We calculated the density and mean nearest-neighbour distance of 13 crystals of three elements with PET-MAD-S 1.6, using UPET 0.3.1, and collected the results in the table below.

| crystal | structure | density (g/cm³) | mean nearest-neighbour distance (Å) |
|---|---|---|---|
| LiHF2 | R-3m | 2.289 | 1.352 |
| AlB5N6 | P31m | 3.479 | 1.590 |
| BaNaF3 | cubic perovskite | 4.864 | 2.275 |
| ZrTiSi2 | P2_1/m | 4.965 | 2.533 |
| AlGa2N3 | P6_3mc | 5.216 | 1.918 |
| Zr3HfO8 | C222 | 5.614 | 2.070 |
| Cd4SeS3 | Pm-3m | 6.209 | 2.754 |
| ZnAgP | half-Heusler | 6.454 | 2.575 |
| In5Cu2Sn | P4mm | 7.837 | 2.897 |
| Pb6Te5Se | P2/m | 7.926 | 3.215 |
| Ag2HgSi | F-43m | 9.931 | 2.890 |
| ZrCuHg2 | F-43m | 12.354 | 2.895 |
| LaIr3Si2 | P6/mmm | 12.667 | 2.588 |

On the whole, the density and the mean nearest-neighbour distance rise together, though not in every case. LaIr3Si2 and In5Cu2Sn go against this. LaIr3Si2 has the higher density (12.667 g/cm³ against 7.837 g/cm³), yet its mean nearest-neighbour distance is smaller (2.588 Å against 2.897 Å). Pb6Te5Se has the largest mean nearest-neighbour distance in the table, at 3.215 Å. LiHF2 has the smallest mean nearest-neighbour distance, at 1.352 Å.